### Calculated distance to the site's neighbours and change in volume per atom of point defects in crystals that contain selenium

The table lists the distance to the site's neighbours and change in volume per atom of 6 point defects in crystals that contain selenium. All values were calculated with PET-OMat-S in UPET 0.3.1.

| crystal | crystal structure | defect | mean distance to neighbours (Å) | change in volume (%) |
|---|---|---|---|---|
| MgCd2Te2Se | P3m1 | Cl-doped, cell of 24 atoms | 2.95 | 1.8 |
| PbSe | rock salt | V-doped, cell of 32 atoms | 2.78 | −2.1 |
| CdSe | zinc blende | 6.25% Mn | 2.56 | −1.0 |
| MgSe | zinc blende | 6.25% Al | 2.46 | −0.6 |
| GaAgSe2 | I-42d | S-doped, cell of 40 atoms | 2.45 | −0.8 |
| Zn2SeS | R3m | 25% P | 2.34 | 0.4 |

Sorting the crystals by change in volume per atom does not put them in any clear order of distance to the site's neighbours. Sorted by distance to the site's neighbours, the table starts with Zn2SeS with 25% P at 2.34 Å. It ends with Cl-doped MgCd2Te2Se at 2.95 Å.